**Films with (010) faces that contain rhodium: calculated density of states near the Fermi level, surface energy and work function**

The table below collects the calculated density of states near the Fermi level, surface energy and work function of 10 films with (010) faces that contain rhodium, obtained with PBEsol in VASP.

| crystal | crystal structure | film | DOS within 0.2 eV of the Fermi level (states/eV per atom) | surface energy (J/m²) | work function (eV) |
|---|---|---|---|---|---|
| PtRhO4(010) | Cmmm | 9.6 Å | 0.6 | 1.092 | 6.6 |
| RhWS2O2(010) | Cmmm | 8.0 Å | 0.6 | 0.726 | 5.5 |
| RhIr3(010) | C2/m | 5.4 Å | 1.9 | 3.329 | 5.0 |
| CoPt2Rh(010) | C2/m | 4.0 Å | 1.6 | 2.438 | 5.0 |
| Al2CuRh(010) | C2/m | 8.6 Å | 0.5 | 1.805 | 4.3 |
| RhIrO4(010) | Cmmm | 12.7 Å | 0.7 | 1.354 | 6.2 |
| Pd2RhIr(010) | C2/m | 8.1 Å | 1.6 | 2.439 | 4.9 |
| Rh2SiGe(010) | Pmc2_1 | 6.4 Å | 0.4 | 2.429 | 4.5 |
| Co4Rh(010) | Immm | 3.5 Å | 1.4 | 2.722 | 4.7 |
| Rh2Sn(010) | Pnma | 8.4 Å | 0.9 | 1.806 | 4.6 |

A higher surface energy is, for the most part, accompanied by a higher density of states near the Fermi level. Against this tendency, Rh2SiGe(010) has a higher surface energy than RhIrO4(010) (2.429 J/m² against 1.354 J/m²) but a lower density of states near the Fermi level (0.4 states/eV per atom against 0.7 states/eV per atom).